**Calculated density and mean nearest-neighbour distance of crystals of space group P4/mmm**

Using PET-OMAD-S+D3(BJ) as implemented in UPET 0.3.1, we computed the density and mean nearest-neighbour distance of 15 crystals of space group P4/mmm. The table below summarizes these values. The mean atomic mass is included for reference and is obtained from the formula alone, not from the calculations.

| crystal | mean atomic mass (u) | density (g/cm³) | mean nearest-neighbour distance (Å) |
|---|---|---|---|
| TaAlPb2O6 | 71.83 | 10.0 | 2.07 |
| NbAlPb2O6 | 63.03 | 8.8 | 2.07 |
| BaSrHf2O6 | 67.79 | 8.2 | 2.21 |
| Ba2ZrPbO6 | 66.91 | 7.5 | 2.26 |
| Ba2TiSnO6 | 53.72 | 6.8 | 2.15 |
| ScInN2 | 46.95 | 6.7 | 2.26 |
| Ba2ZrTiO6 | 50.97 | 6.3 | 2.16 |
| Y8Te3SO8 | 62.70 | 6.0 | 2.42 |
| BaSrZr2O6 | 50.34 | 5.9 | 2.23 |
| CsPbBr2Cl | 107.07 | 4.8 | 3.07 |
| Sr2SO | 55.82 | 4.3 | 2.78 |
| ScAlN2 | 24.99 | 4.3 | 2.13 |
| SrCaPBr | 59.64 | 3.8 | 2.94 |
| Cs2NaLaBr2Cl4 | 72.93 | 3.5 | 2.89 |
| NaLiCl2 | 25.21 | 2.3 | 2.64 |

As a rule, though not without exceptions, a larger mean nearest-neighbour distance goes along with a lower density in this set. An exception is Ba2ZrPbO6: its mean nearest-neighbour distance is larger than that of ScAlN2 (2.26 Å against 2.13 Å), yet its density is higher (7.5 g/cm³ against 4.3 g/cm³).